## Band gap and mean nearest-neighbour distance of crystals of three elements

Calculated values of band gap and mean nearest-neighbour distance are reported here for 9 crystals of three elements. They were obtained with tblite at the GFN1-xTB level. The mean atomic mass listed in the table is not a calculated quantity but follows directly from the chemical formula.

| crystal | structure | band gap (eV) | mean nearest-neighbour distance (Å) | mean atomic mass (u) |
|---|---|---|---|---|
| Si3Ge2C3 | Cmm2 | 0.360 | 2.05 | 33.2 |
| ZrTi7S8 | P-6m2 | 0.000 | 2.52 | 42.7 |
| Zr3HfSe8 | I-42m | 0.532 | 2.63 | 90.3 |
| CaMo6S8 | R-3 | 0.000 | 2.53 | 58.2 |
| Si6Ge5C | P3m1 | 0.000 | 2.33 | 45.3 |
| ZrW3S8 | P-6m2 | 0.175 | 2.45 | 74.9 |
| Si2GeN4 | I-42d | 3.534 | 1.78 | 26.4 |
| Si5GeC2 | Pmm2 | 0.320 | 2.15 | 29.6 |
| AlB3P4 | P-43m | 0.508 | 2.09 | 22.9 |

In most cases, a crystal whose mean nearest-neighbour distance is larger also has a mean atomic mass that is higher. A comparison of ZrTi7S8 and Si6Ge5C runs against this tendency. ZrTi7S8 has the larger mean nearest-neighbour distance of the two (2.52 Å against 2.33 Å), while its mean atomic mass (42.7 u) is lower than that of Si6Ge5C (45.3 u). Across the table, the mean nearest-neighbour distance is largest for Zr3HfSe8 (2.63 Å) and smallest for Si2GeN4 (1.78 Å).